# Table of maximum shift of a host atom and maximum gap near the Fermi level for point defects in crystals that contain silicon

For each of 7 point defects in crystals that contain silicon, the table gives maximum shift of a host atom and maximum gap near the Fermi level. The values come from calculations with PBE, carried out in the unnamed plane-wave code.

```
crystal    crystal structure                                      defect  max. shift of a host atom (Å)  max. gap near the Fermi level (eV)
SiO2                    Imma   O vacancy (site 2 of 3), cell of 35 atoms                            0.3                                5.25
Li4SiO4                  P-1  Li vacancy (site 1 of 4), cell of 53 atoms                            0.3                                4.82
Si3N4                  I-43d          Si-on-N antisite, cell of 28 atoms                            0.3                                1.80
ZnHgSiSe4                I-4                Si vacancy, cell of 34 atoms                            0.9                                1.15
SiGe             zinc blende         Si-on-Ge antisite, cell of 54 atoms                            0.0                                0.61
ZrSi2N4                   Pm           Si interstitial, cell of 29 atoms                            1.7                                0.54
SiC                   P6_3mc           Si interstitial, cell of 33 atoms                            0.2                                0.32
```

Sorting the entries by maximum shift of a host atom does not bring the maximum gap near the Fermi level into any clear order. The largest maximum gap near the Fermi level in the table belongs to the O vacancy in SiO2 (5.25 eV), the smallest maximum gap near the Fermi level to the Si interstitial in SiC (0.32 eV).